## Volume per atom and density across crystals that contain titanium

The rows hold 11 crystals that contain titanium. Their volume per atom and density are calculated values, obtained with PET-OMat-S in UPET 0.3.1. Unlike the other values, mean atomic mass is taken directly from the formula.

| crystal | structure | volume per atom (Å³) | density (g/cm³) | mean atomic mass (u) |
|---|---|---|---|---|
| Ti3CN2 | P2_1/m | 9.8 | 5.180 | 31 |
| Ti5Nb2N7 | C2/m | 10.0 | 6.187 | 37 |
| TiCrMo2N4 | P2/m | 9.6 | 7.483 | 43 |
| Zr2HfTiO8 | Cmm2 | 12.4 | 6.005 | 45 |
| ZrTi2NbSi4 | Pmm2 | 16.1 | 5.069 | 49 |
| ZrHf2TiO8 | R3m | 10.6 | 8.150 | 52 |
| Zr4Ti2NbMoSi8 | Cm | 16.3 | 5.568 | 55 |
| Ti2NiIrSi4 | Pm | 14.0 | 6.809 | 57 |
| HfTiS4 | P-4m2 | 19.5 | 5.020 | 59 |
| TiNb | CsCl type | 17.5 | 6.670 | 70 |
| TiTa2C3 | P-3m1 | 10.9 | 11.303 | 74 |

Crystals with a higher mean atomic mass tend to have a larger volume per atom. TiTa2C3 and Zr4Ti2NbMoSi8 go against this. TiTa2C3 has the higher mean atomic mass (74 u against 55 u) but the smaller volume per atom (10.9 Å³ against 16.3 Å³).

ZrHf2TiO8 and Zr2HfTiO8 likewise go against the tendency. With 52 u, ZrHf2TiO8 has the higher mean atomic mass of the two. Zr2HfTiO8 has 45 u. Yet the volume per atom of ZrHf2TiO8, 10.6 Å³, is smaller than that of Zr2HfTiO8, 12.4 Å³. HfTiS4 has the largest volume per atom in the table, 19.5 Å³. TiCrMo2N4 has the smallest volume per atom, 9.6 Å³. Split the table. The 3 crystals that contain nitrogen average 9.8 Å³ in volume per atom, the remaining ones 14.7 Å³.